The table below lists the band gaps of 11 crystals that contain oxygen, calculated with TPSS in VASP. Before the calculations, each structure was relaxed using PBE. The mean atomic mass follows from the formula alone and is not computed.

```
crystal      structure  mean atomic mass (u)  band gap (eV)
Sr2TiSnO6        Fm-3m                 43.78           3.13
HfTiO4            P2/c                 48.39           2.91
Sr2HfTiO6         Amm2                 49.76           2.84
HfAl2PbO6          R32                 53.56           2.48
La2Ti3ZnO10      I-4m2                 40.42           2.19
TaVO5           Pmn2_1                 44.56           1.69
AlAuO2        P6_3/mmc                 63.99           0.65
HfIr2WO8          Pmmm                 72.90           0.00
ScPb2BiO6       P4/mmm                 76.43           0.00
Au3Pb2Sb3O8        R32                 93.66           0.00
TiNbPb2O6       P4/mmm                 65.12           0.00
```

The mean atomic mass hardly separates Sr2TiSnO6 (43.78 u) from TaVO5 (44.56 u). The band gap does: 3.13 eV against 1.69 eV. A higher mean atomic mass mostly goes with a smaller band gap in this table.

An exception: HfTiO4 has a higher mean atomic mass than La2Ti3ZnO10 (48.39 u and 40.42 u), but the band gap of HfTiO4, 2.91 eV, is larger than that of La2Ti3ZnO10, 2.19 eV. Of the crystals in the table, 5 contain titanium. Their mean band gap is 2.21 eV, against 0.80 eV for the others.